This exercise uses calculated data for 9 crystals that contain platinum. The table gives degree of spin polarisation near the Fermi level, maximum atomic spin moment and Fermi velocity, obtained with rSCAN in VASP. The crystal structures were relaxed beforehand with PBEsol.

```
crystal	degree of spin polarisation (%)	max. spin moment of an atom (μB)	mean Fermi velocity (×10⁵ m/s)
CoPt (Pmma)	65.1	2.14	3.6
MnFeNiPt (P4mm)	64.0	3.85	3.0
Mn2FePt (F-43m)	63.6	3.65	3.7
CoNiPt2 (R3m)	62.2	2.05	4.1
FeNiPt2 (P4/mmm)	53.4	3.40	4.4
LiFePt2 (P4/mmm)	52.8	3.38	4.4
CoCuPt2 (R3m)	43.2	2.05	4.9
FePd2Pt (Heusler)	35.2	3.47	3.4
AlCoPt2 (R3m)	7.8	1.65	4.9
```

The Fermi velocity and the maximum atomic spin moment are roughly opposed here. A higher Fermi velocity generally comes with a smaller maximum atomic spin moment. An example against the trend is FeNiPt2 compared with CoPt. With 4.4 ×10⁵ m/s against 3.6 ×10⁵ m/s, FeNiPt2 has the higher Fermi velocity. Its maximum atomic spin moment, however, is larger: 3.40 μB against 2.14 μB. Split the table into two groups. The 5 crystals that contain iron have a mean Fermi velocity of 3.8 ×10⁵ m/s. The others have a mean of 4.4 ×10⁵ m/s.